**Crystals that contain copper: shear modulus and basal-plane phonon-limited resistivity at 300 K**

Listed are 6 crystals that contain copper and their shear modulus and basal-plane phonon-limited resistivity at 300 K. The calculations used PBEsol and were carried out in the unnamed code.

| crystal | structure | shear modulus (GPa) | basal-plane phonon-limited resistivity at 300 K (μΩ cm) |
|---|---|---|---|
| Ti2Al2Cu2PtIr | P-4m2 | 47 | 84.84 |
| ZrCu2Si2 | I4/mmm | 76 | 21.62 |
| Sr2NiCuP2 | P-6m2 | 48 | 13.46 |
| CuRh3 | P-6m2 | 105 | 11.92 |
| InNi2Cu | I4/mmm | 61 | 6.16 |
| Al4CuIr5 | P4/mmm | 129 | 5.81 |

As a rule here, the basal-plane phonon-limited resistivity at 300 K is lower in crystals whose shear modulus is higher. ZrCu2Si2 and Sr2NiCuP2 go against this. Although ZrCu2Si2 has the higher shear modulus of the two (76 GPa and 48 GPa), its basal-plane phonon-limited resistivity at 300 K of 21.62 μΩ cm is higher than the 13.46 μΩ cm of Sr2NiCuP2.